Values of effective electron mass and band gap are given for 6 crystals that contain oxygen. All were obtained from PBEsol calculations performed with VASP.

```json
[
  {"crystal": "LiLaSn2O6", "structure": "I-42m", "electron mass (mₑ)": 0.312, "band gap (eV)": 2.174},
  {"crystal": "Sr3Hf2TiO9", "structure": "P-3m1", "electron mass (mₑ)": 0.641, "band gap (eV)": 2.702},
  {"crystal": "HfSnO4", "structure": "P2/c", "electron mass (mₑ)": 0.436, "band gap (eV)": 3.312},
  {"crystal": "MgZn2GeO4", "structure": "Cm", "electron mass (mₑ)": 0.808, "band gap (eV)": 1.590},
  {"crystal": "LaSb3O9", "structure": "C222_1", "electron mass (mₑ)": 0.500, "band gap (eV)": 1.627},
  {"crystal": "ZnSnO3", "structure": "Pca2_1", "electron mass (mₑ)": 0.148, "band gap (eV)": 0.648}
]
```

In this table the band gap and the effective electron mass show no clear relation. Among the crystals, the 3 that contain tin average 0.299 mₑ in effective electron mass, against 0.650 mₑ for the remainder. The effective electron mass ranges from 0.148 mₑ for ZnSnO3 to 0.808 mₑ for MgZn2GeO4. PBEsol generally underestimates band gaps relative to experiment.